Band gap, layer spacing and mean nearest-neighbour distance in sheets that contain palladium

Here we collect the band gap, layer spacing and mean nearest-neighbour distance of 6 sheets that contain palladium. The values come from calculations with rev-vdW-DF2, run in Quantum ESPRESSO 7.5.

```json
[
  {"crystal": "Nb2PdS6", "form": "2 layers", "band gap (eV)": 0.00, "layer spacing (Å)": 5.87, "mean nearest-neighbour distance (Å)": 2.413},
  {"crystal": "PdPtTeS", "form": "3 layers", "band gap (eV)": 0.00, "layer spacing (Å)": 6.34, "mean nearest-neighbour distance (Å)": 2.486},
  {"crystal": "PdBr2", "form": "2 layers", "band gap (eV)": 0.00, "layer spacing (Å)": 5.66, "mean nearest-neighbour distance (Å)": 2.646},
  {"crystal": "PdPtS4", "form": "2 layers", "band gap (eV)": 0.25, "layer spacing (Å)": 4.91, "mean nearest-neighbour distance (Å)": 2.394},
  {"crystal": "PdS2", "form": "3 layers", "band gap (eV)": 0.41, "layer spacing (Å)": 3.75, "mean nearest-neighbour distance (Å)": 2.190},
  {"crystal": "Pd2TeSe3", "form": "2 layers", "band gap (eV)": 0.55, "layer spacing (Å)": 3.80, "mean nearest-neighbour distance (Å)": 2.485}
]
```

Crystals with a larger band gap mostly have a smaller layer spacing. Pd2TeSe3 and PdS2 go against this trend. Pd2TeSe3 has the larger band gap of the two, 0.55 eV against 0.41 eV. Yet its layer spacing is larger: 3.80 Å against 3.75 Å.